This table collects calculated ionisation energy, electron affinity and band gap for 19 films that contain oxygen, obtained with HSE06@PBE in GPAW 26.7.0. A prior relaxation with PBE provided the crystal structures for these calculations.

```
crystal,crystal structure,film,ionisation energy (eV),electron affinity (eV),band gap (eV)
Y2O3(0001),R-3c,7.6 Å,5.2,1.094,4.11
MgBeO2(11-20),P3m1,9.1 Å,6.7,1.644,5.09
MgZn2CdO4(11-20),P3m1,6.7 Å,7.1,4.309,2.82
NbNO(110),I4_1md,5.6 Å,7.2,3.839,3.33
LiBO2(110),I-42d,4.5 Å,7.6,0.888,6.66
MgZnO2(010),Pmc2_1,5.7 Å,7.8,3.790,4.06
MgSiO3(100),C2/m,10.4 Å,7.9,3.076,4.85
ZrHf3O8(010),Immm,10.3 Å,8.2,3.659,4.55
ZrO2(001),P2_1/c,8.0 Å,8.4,2.523,5.84
PbSbAsO6(11-20),P312,7.8 Å,8.4,4.407,3.97
GeO2(001),rutile,10.2 Å,8.4,6.303,2.08
HfO2(001),P2_1/c,10.6 Å,8.4,2.347,6.09
ZnWO4(010),P2/c,17.5 Å,8.5,3.720,4.75
Cd2As2O7(110),C2/m,11.1 Å,8.6,5.137,3.47
SnO2(001),Pbcn,10.6 Å,8.7,6.800,1.86
ZrGeO4(010),Cmmm,6.8 Å,8.8,5.255,3.57
GeSnO4(010),P2_12_12,10.2 Å,8.8,5.906,2.94
HfSiO4(110),I4_1/amd,4.7 Å,9.1,3.435,5.68
GaPO4(100),I-4,10.0 Å,9.8,4.824,4.96
```

- The band gap ranges from 1.86 eV for SnO2(001) to 6.66 eV for LiBO2(110).
- As a tendency, band gap and electron affinity move in opposite directions across these crystals.
- Against this tendency, HfSiO4(110) combines a larger band gap than Y2O3(0001) (5.68 eV against 4.11 eV) with an electron affinity that is larger (3.435 eV against 1.094 eV).
- In band gap, Y2O3(0001) and MgZnO2(010) are close, at 4.11 eV and 4.06 eV, yet in electron affinity they are well apart, at 1.094 eV and 3.790 eV.
- A mean band gap of 2.86 eV holds for the 3 crystals that contain germanium, and a mean of 4.51 eV for all others.